Below are 9 point defects in crystals that contain silicon. The maximum shift of a host atom and defect formation energy in the table come from PET-OMat-S calculations run in UPET.

\begin{tabular}{lrrrr}
\hline
crystal & crystal structure & defect & max. shift of a host atom (Å) & defect formation energy (eV) \\
\hline
MgCuSi & P-62m & Cu-on-Si antisite (next to 6 Cu and 3 Mg), cell of 27 atoms & 0.11 & 0.002 \\
Si6GeSn & P-42m & Sn-on-Ge antisite, cell of 32 atoms & 0.14 & 0.364 \\
VPt2Si3 & Pmc2\_1 & V-on-Si antisite (9-fold site), cell of 24 atoms & 0.12 & 1.143 \\
Ti2TaNbSi4 & Pmmm & Si-on-Nb antisite, cell of 32 atoms & 0.30 & 1.148 \\
Pt4SiGe & Cmmm & Ge vacancy, cell of 23 atoms & 0.09 & 1.834 \\
TaSi2 & P6\_222 & Ta vacancy, cell of 26 atoms & 0.16 & 2.279 \\
SiGe5N8 & Pm & N vacancy (site 1 of 8), cell of 27 atoms & 0.23 & 2.938 \\
Si2GeN4 & I-42d & N vacancy, cell of 27 atoms & 0.18 & 3.660 \\
MgSiN2 & I-42d & Si vacancy, cell of 31 atoms & 0.33 & 11.019 \\
\hline
\end{tabular}

The defect formation energy ranges from 0.002 eV for the Cu-on-Si antisite in MgCuSi up to 11.019 eV for the Si vacancy in MgSiN2. There is a tendency for the maximum shift of a host atom to be larger where the defect formation energy is higher. The Ge vacancy in Pt4SiGe and the Sn-on-Ge antisite in Si6GeSn go against this: the defect formation energy of the Ge vacancy in Pt4SiGe is higher (1.834 eV against 0.364 eV), yet its maximum shift of a host atom is smaller (0.09 Å against 0.14 Å).

Only neutral defects are considered, with the pure elements as the source and sink of atoms.